# Crystals of space group P-43m: maximum atomic spin moment and formation energy

The table lists 6 crystals of space group P-43m with their maximum atomic spin moment and formation energy. I calculated all values with PBEsol in SIESTA 5.4.2.

```json
[
  {"crystal": "CrInF4", "max. spin moment of an atom (μB)": 2.778, "formation energy (eV/atom)": -2.021},
  {"crystal": "Mn4Se3S", "max. spin moment of an atom (μB)": 4.635, "formation energy (eV/atom)": -0.236},
  {"crystal": "MnInF4", "max. spin moment of an atom (μB)": 4.256, "formation energy (eV/atom)": -2.066},
  {"crystal": "TiInF4", "max. spin moment of an atom (μB)": 0.884, "formation energy (eV/atom)": -2.613},
  {"crystal": "Fe7RhRe4Si4", "max. spin moment of an atom (μB)": 1.439, "formation energy (eV/atom)": -0.092},
  {"crystal": "Mn4Fe7RhSi4", "max. spin moment of an atom (μB)": 2.428, "formation energy (eV/atom)": -0.410}
]
```

Across this table, knowing the maximum atomic spin moment says little about the formation energy. For the 3 entries that contain indium, the mean formation energy comes to -2.233 eV/atom. For the others it is -0.246 eV/atom. The formation energy is highest for Fe7RhRe4Si4 and lowest for TiInF4, at -0.092 eV/atom and -2.613 eV/atom respectively.